## Electron affinity and band gap across films with (001) faces that contain oxygen

This table holds electron affinity and band gap for 14 films with (001) faces that contain oxygen. The values come from PBEsol calculations in VASP 6.6.1.

| crystal | crystal structure | film | electron affinity (eV) | band gap (eV) |
|---|---|---|---|---|
| GeO2(001) | P4_12_12 | 9.0 Å | 5.9 | 2.159 |
| Ta2O5(001) | C2/c | 13.4 Å | 5.8 | 2.684 |
| AgO(001) | I4_1/a | 11.5 Å | 5.6 | 0.255 |
| ZnWO4(001) | – | 7 Å, O at the surface | 5.5 | 2.163 |
| BiVO4(001) | I4_1/a | 5.8 Å | 4.6 | 2.632 |
| BiAsO4(001) | I4_1/a | 8.7 Å | 4.6 | 2.662 |
| LiGaO2(001) | P4_12_12 | 6.4 Å | 3.7 | 2.677 |
| La2CdSnO6(001) | P2_1/c | 12.0 Å | 3.6 | 1.703 |
| BaCeO3(001) | Pnma | 6.2 Å | 2.8 | 2.079 |
| BaO2(001) | I4/mmm | 13.7 Å | 2.3 | 2.106 |
| Sr2TiO4(001) | I4/mmm | 12.5 Å | 2.1 | 2.004 |
| LiScO2(001) | P4_12_12 | 4.9 Å | 1.7 | 3.265 |
| BaTeO3(001) | P2_1/m | 6.8 Å | 1.5 | 3.662 |
| SrO(001) | rock salt | 12.8 Å | 1.1 | 2.568 |

GeO2(001) has the largest electron affinity in the table (5.9 eV), and SrO(001) has the smallest (1.1 eV). Across these entries, electron affinity and band gap vary without a clear connection.